Calculated distance to the site's neighbours and maximum atomic spin moment for phosphorus-doped crystals

We report the distance to the site's neighbours and maximum atomic spin moment of 7 phosphorus-doped crystals. All values were computed with PBE+D3(BJ) in VASP.

| crystal | crystal structure | defect | mean distance to neighbours (Å) | max. spin moment of an atom (μB) |
|---|---|---|---|---|
| Sn3SeS5 | P3m1 | P-doped, cell of 36 atoms | 2.62 | 0.220 |
| VMo3Te2S6 | P3m1 | P-doped, cell of 36 atoms | 2.43 | 0.774 |
| TiMoTe2S2 | P-6m2 | P-doped, cell of 24 atoms | 2.38 | 0.164 |
| NbSeSBr2 | C2/m | P-doped, cell of 30 atoms | 2.23 | 0.313 |
| VMoSe2S2 | P3m1 | P-doped, cell of 24 atoms | 2.42 | 0.758 |
| HfSnO4 | P-3m1 | P-doped, cell of 24 atoms | 2.58 | 0.282 |
| CaH2O2 | P-3m1 | P-doped, cell of 30 atoms | 1.41 | 0.357 |

Among these crystals, the distance to the site's neighbours is largest for P-doped Sn3SeS5 (2.62 Å). It is smallest for P-doped CaH2O2 (1.41 Å). The distance to the site's neighbours and the maximum atomic spin moment show no clear relation in this table. Consider P-doped TiMoTe2S2 and P-doped VMoSe2S2. Their distances to the site's neighbours are close (2.38 Å and 2.42 Å). Their maximum atomic spin moments are clearly different (0.164 μB and 0.758 μB).